# Films that contain platinum: surface energy and density of states near the Fermi level

The table lists the surface energy and density of states near the Fermi level of 16 films that contain platinum, all calculated with r2SCAN in GPAW.

| crystal | crystal structure | film | surface energy (J/m²) | DOS within 0.2 eV of the Fermi level (states/eV per atom) |
|---|---|---|---|---|
| Nb2PtRu(110) | P4/mmm | 8.1 Å | 2.4 | 0.917 |
| Ag2Pt3(001) | C2/m | 13.5 Å | 1.3 | 0.752 |
| YGaPt(10-10) | P-62m | 12.6 Å | 1.6 | 0.634 |
| TiPtSi2(100) | Pmn2_1 | 6.0 Å | 1.2 | 0.566 |
| PtTe(10-10) | NiAs type | 14.6 Å | 0.4 | 0.524 |
| PtIrGe2(100) | Pmn2_1 | 7.4 Å | 1.6 | 0.513 |
| PdPtSiGe(100) | Pmn2_1 | 5.4 Å | 1.4 | 0.459 |
| Al3NiPt(11-20) | P3m1 | 6.2 Å | 1.7 | 0.441 |
| AlCu3Pt4(100) | I4/mmm | 3.9 Å | 1.9 | 0.416 |
| NiPtSi2(010) | Pmc2_1 | 17.3 Å | 2.1 | 0.410 |
| PtSn4(110) | Ccce | 5.6 Å | 0.5 | 0.381 |
| Al3NiCuPt(110) | P4mm | 6.3 Å | 1.3 | 0.361 |
| TaPt3(100) | Pmmn | 6.8 Å | 1.9 | 0.358 |
| Al3CuPt(11-20) | P3m1 | 4.2 Å | 1.4 | 0.349 |
| Cu5Pt(100) | C2/m | 15.7 Å | 1.7 | 0.328 |
| Pt2SiGe(100) | Pmma | 4.9 Å | 0.7 | 0.145 |

We find the highest density of states near the Fermi level for Nb2PtRu(110), at 0.917 states/eV per atom, and the lowest density of states near the Fermi level for Pt2SiGe(100), at 0.145 states/eV per atom. In this table, the surface energy and the density of states near the Fermi level show no clear relation.